**Results for antimony-doped crystals that contain phosphorus: substitution energy, distance to the site's neighbours and change in volume per atom**

The table lists the substitution energy, distance to the site's neighbours and change in volume per atom of 8 antimony-doped crystals that contain phosphorus, calculated with HSE06 in the unnamed plane-wave code.

```
crystal      crystal structure                      defect  substitution energy (eV)  mean distance to neighbours (Å)  change in volume (%)
Zn2PN3                  Cmc2_1  Sb-doped, cell of 36 atoms                     5.819                            2.306                   6.9
Ca3Zn2Cu2P4              P-3m1  Sb-doped, cell of 33 atoms                     0.877                            2.528                   2.7
InP                  rock salt  Sb-doped, cell of 32 atoms                     0.474                            2.909                   2.2
MoP2                    Cmc2_1  Sb-doped, cell of 36 atoms                     1.670                            2.385                   1.9
BP                    wurtzite  Sb-doped, cell of 72 atoms                     2.624                            2.153                   1.3
CaP                      P-62m  Sb-doped, cell of 72 atoms                     0.763                            2.579                   1.0
Pd5SnP                  P4/mmm  Sb-doped, cell of 28 atoms                     0.588                            2.853                   0.2
Sc2BiP                P6_3/mmc  Sb-doped, cell of 32 atoms                    -0.578                            2.937                  -0.3
```

In the table, Sb-doped BP has the smallest distance to the site's neighbours, 2.153 Å, and Sb-doped Sc2BiP the largest, 2.937 Å. Where the distance to the site's neighbours is larger, the substitution energy is usually lower. The trend does not hold for Sb-doped Zn2PN3 compared with Sb-doped BP. With a distance to the site's neighbours of 2.306 Å against 2.153 Å, Sb-doped Zn2PN3 still has the higher substitution energy, 5.819 eV against 2.624 eV.